For 11 crystals of space group F-43m that contain oxygen, the lattice parameter a and density were calculated with CHGNet 0.3.0 in the chgnet package. The results are listed in the table below. The mean atomic mass follows from the formula of each crystal and therefore does not depend on the calculations.

| crystal | mean atomic mass (u) | a (Å) | density (g/cm³) |
|---|---|---|---|
| Mn3O4 | 32.69 | 8.7074 | 4.6 |
| SrCaNbFeO6 | 37.24 | 7.9989 | 4.8 |
| BaSrZrTiO6 | 46.00 | 8.2126 | 5.5 |
| SrTiNbSnO6 | 44.31 | 8.0440 | 5.7 |
| BaNaNbBiO6 | 55.82 | 8.4895 | 6.1 |
| ZnGa4CdO8 | 41.76 | 8.6099 | 6.1 |
| BaSrZrHfO6 | 59.07 | 8.4015 | 6.6 |
| BaSrHfTiO6 | 54.73 | 8.1626 | 6.7 |
| BaSrFeBiO6 | 58.58 | 8.3069 | 6.8 |
| BaNaHfBiO6 | 64.38 | 8.4018 | 7.2 |
| BaLaPbPO6 | 61.04 | 8.2503 | 7.2 |

Mn3O4 has the largest lattice parameter a in the table (8.7074 Å). The smallest lattice parameter a is found for SrCaNbFeO6 (7.9989 Å). In this set of crystals, lattice parameter a and density appear to be unrelated. The mean lattice parameter a is 8.1877 Å for the 6 crystals that contain strontium and 8.4918 Å for all others.